## Calculated minimum direct gap, effective hole mass and effective electron mass for crystals that contain iodine

For 9 crystals that contain iodine, the minimum direct gap, effective hole mass and effective electron mass were calculated at the r2SCAN level in VASP. The results are tabulated below. Before these calculations, all structures were relaxed with PBEsol.

| crystal | structure | minimum direct gap (eV) | hole mass (mₑ) | electron mass (mₑ) |
|---|---|---|---|---|
| Cs2Pb2I3Cl3 | P-4m2 | 1.88 | 0.2 | 0.4 |
| IClO | R-3 | 1.73 | 1.2 | 0.7 |
| RbPbI2Br | P4/mmm | 1.57 | 0.1 | 0.2 |
| MgInSe2I | P2/m | 1.28 | 0.5 | 0.2 |
| NaInPI | R3m | 1.70 | 0.3 | 0.4 |
| Cs2IF | P4/mbm | 3.80 | 0.8 | 0.4 |
| MgGaSe2I | P2/m | 1.12 | 0.4 | 0.2 |
| Rb2LuAgI6 | Fm-3m | 2.88 | 0.5 | 0.3 |
| SrBiIO2 | Cmcm | 3.76 | 1.7 | 0.6 |

The minimum direct gap ranged from 1.12 eV for MgGaSe2I to 3.80 eV for Cs2IF. In most cases, the crystals with the larger minimum direct gap also showed the larger effective electron mass.

Against the tendency, Cs2IF shows a larger minimum direct gap than IClO (3.80 eV vs. 1.73 eV), while its effective electron mass is smaller (0.4 mₑ vs. 0.7 mₑ). A pair with almost equal minimum direct gap but distinct effective electron mass was IClO and NaInPI: 1.73 eV and 1.70 eV, against 0.7 mₑ and 0.4 mₑ.

Whether each of these crystals could be synthesised was outside what the calculations showed. Some had been proposed only on paper.